Here we give the band gap and effective hole mass for 13 crystals of space group R3m. These are calculated values, obtained with r2SCAN in the unnamed code. The mean atomic mass is not a calculated result. It follows directly from the chemical formula.

```
crystal,mean atomic mass (u),band gap (eV),hole mass (mₑ)
CuSiAsS,50,0.390,0.381
Cd4HgTe4Se,124,0.395,0.132
Al5Sb2P3,47,0.483,0.300
ZnAlSbSe,73,0.592,0.224
Si3Ge11,63,0.664,0.103
CdPb3Te2Se2,143,0.853,0.296
AlGa2In2P5,55,1.314,0.256
CaZn3O4,38,1.471,1.084
Al2AsP,40,1.737,0.308
ZnAlAsS,50,1.818,0.305
ScZn3InO6,41,1.837,1.129
Al4CdAs4Se,60,1.938,0.305
CuSeCN,42,2.165,0.531
```

Crystals with a larger effective hole mass tend to have a lower mean atomic mass, though not without exceptions. The rule does not hold for every pair. Although CdPb3Te2Se2 has the larger effective hole mass (0.296 mₑ, compared with 0.103 mₑ for Si3Ge11), its mean atomic mass of 143 u is higher than the 63 u of Si3Ge11.

CuSeCN and Al2AsP also go against the tendency: CuSeCN has the larger effective hole mass (0.531 mₑ against 0.308 mₑ), yet its mean atomic mass is higher than that of Al2AsP (42 u against 40 u). Al5Sb2P3 and CdPb3Te2Se2 have nearly the same effective hole mass (0.300 mₑ and 0.296 mₑ), but their mean atomic mass differs clearly: 47 u against 143 u. At the two ends of the effective hole mass range stand ScZn3InO6, at the top with 1.129 mₑ, and Si3Ge11, at the bottom with 0.103 mₑ.